Films with (0001) faces and their calculated surface energy and mean nearest-neighbour distance

For 7 films with (0001) faces, the surface energy and mean nearest-neighbour distance were computed at the PET-MAD-S 1.6 level with UPET. The results are collected in the table.

| crystal | crystal structure | film | surface energy (J/m²) | mean nearest-neighbour distance (Å) |
|---|---|---|---|---|
| CaMg2Sb2(0001) | P-3m1 | 22.7 Å | 0.6 | 2.906 |
| AlInTe3(0001) | R-3 | 13.0 Å | 0.0 | 2.829 |
| Al(0001) | hcp | 7.0 Å | 0.9 | 2.816 |
| Ti(0001) | hcp | 9.2 Å | 2.2 | 2.756 |
| Ti4Al3(0001) | P6_3/m | 11.2 Å | 1.8 | 2.726 |
| ZnPd3(0001) | P6_3/mmc | 9.0 Å | 1.4 | 2.675 |
| TaSi2(0001) | P6_222 | 10.9 Å | 2.3 | 2.556 |

- Crystals with a larger mean nearest-neighbour distance tend to have a lower surface energy.
- This tendency is not followed by Ti(0001) and ZnPd3(0001). Although Ti(0001) has the larger mean nearest-neighbour distance (2.756 Å against 2.675 Å), its surface energy is higher (2.2 J/m² against 1.4 J/m²).
- Among the crystals listed, CaMg2Sb2(0001) has the largest mean nearest-neighbour distance, at 2.906 Å, and TaSi2(0001) the smallest, at 2.556 Å.